### Computed change in volume per atom and maximum gap near the Fermi level across point defects in crystals that contain lead

The table below lists the change in volume per atom and maximum gap near the Fermi level of 11 point defects in crystals that contain lead, all calculated with r2SCAN in VASP.

```
crystal    crystal structure                                             defect  change in volume (%)  max. gap near the Fermi level (eV)
Rb2PbCl6               Fm-3m                         Ga-doped, cell of 36 atoms                  -2.4                               2.559
CdPb3S4                 Pmmm                                           16.7% Sb                  -1.4                               0.230
RbPb2PBr2              P-6m2                                             25% Se                  -1.3                               0.383
SnPb4Te5                R-3m                                           8.33% In                  -0.9                               0.447
MgPb2SeS2               Immm                         Al-doped, cell of 30 atoms                  -0.9                               0.392
Pb2SeS                  R-3m  14.3% P, +1.5% biaxial strain in the (0001) plane                  -0.3                               0.474
Li2GePbS4              I-42m                         Ga-doped, cell of 32 atoms                   0.2                               2.565
ZrTiPb2O6               Pmm2                                            16.7% F                   2.2                               2.486
BaHf2PbO6               Pmm2                                            16.7% N                   2.8                               1.442
PbCl2                   Pnma                                             25% Sb                   3.6                               2.047
Pb7SeS6                 R-3m                                           16.7% Br                   4.3                               0.224
```

Of all the entries, Pb7SeS6 with 16.7% Br shows the largest change in volume per atom (4.3 %) and Ga-doped Rb2PbCl6 the smallest (-2.4 %). In this table the change in volume per atom and the maximum gap near the Fermi level show no clear relation to each other.